## Calculated density of states near the Fermi level, work function and surface energy of films with (11-20) faces that contain gold

For 8 films with (11-20) faces that contain gold we tabulate the density of states near the Fermi level, work function and surface energy. These are computed results, obtained with PBEsol using Quantum ESPRESSO.

```
crystal	crystal structure	film	DOS within 0.2 eV of the Fermi level (states/eV per atom)	work function (eV)	surface energy (J/m²)
AuPt(11-20)	R-3m	7.0 Å	0.897	5.1	1.83
In2NiCu2Au(11-20)	P3m1	6.6 Å	0.401	4.6	1.07
CuAuSn2(11-20)	P-3m1	4.2 Å	0.488	4.5	0.83
InAuSb2(11-20)	P3m1	4.3 Å	0.768	4.8	0.40
ScAuSi(11-20)	P-6m2	6.3 Å	0.549	4.4	1.65
CdAu(11-20)	WC type	10.6 Å	0.335	4.4	0.82
AlAu2Sn(11-20)	P-6m2	6.1 Å	0.354	4.5	0.89
AuPd(11-20)	R-3m	7.1 Å	0.772	5.0	1.65
```

The density of states near the Fermi level and the work function tend to rise together: a higher density of states near the Fermi level mostly goes with a larger work function. Compare ScAuSi(11-20) with In2NiCu2Au(11-20). The density of states near the Fermi level is 0.549 states/eV per atom for ScAuSi(11-20) and 0.401 states/eV per atom for In2NiCu2Au(11-20), so ScAuSi(11-20) has the higher density of states near the Fermi level, but its work function is smaller: 4.4 eV against 4.6 eV. The density of states near the Fermi level ranges from 0.335 states/eV per atom for CdAu(11-20) up to 0.897 states/eV per atom for AuPt(11-20).